### Calculated maximum zone-centre phonon frequency without LO shift and Fermi velocity of crystals that contain magnesium

Listed here are the maximum zone-centre phonon frequency without LO shift and Fermi velocity of 7 crystals that contain magnesium. Each value was computed with optB88-vdW in SIESTA.

```
crystal    structure  max. phonon at Γ, no LO shift (cm⁻¹)  mean Fermi velocity (×10⁵ m/s)
MgAg3     Cu3Au type                                   208                           13.29
MgCu       CsCl type                                   244                           11.84
MgCuPdSn       F-43m                                   250                           10.89
MgAgPdSn       F-43m                                   214                           10.21
LiMgPdSn       F-43m                                   354                            9.59
LiMgAgSn       F-43m                                   308                            9.26
LiMgAuSn       F-43m                                   328                            8.54
```

MgAg3 has the highest Fermi velocity in the table, 13.29 ×10⁵ m/s. LiMgAuSn has the lowest Fermi velocity, 8.54 ×10⁵ m/s. Crystals with a higher Fermi velocity mostly have a lower maximum zone-centre phonon frequency without LO shift. This does not hold for MgCu and MgAgPdSn. MgCu has the higher Fermi velocity of the two, 11.84 ×10⁵ m/s against 10.21 ×10⁵ m/s. Its maximum zone-centre phonon frequency without LO shift of 244 cm⁻¹ is higher than the 214 cm⁻¹ of MgAgPdSn.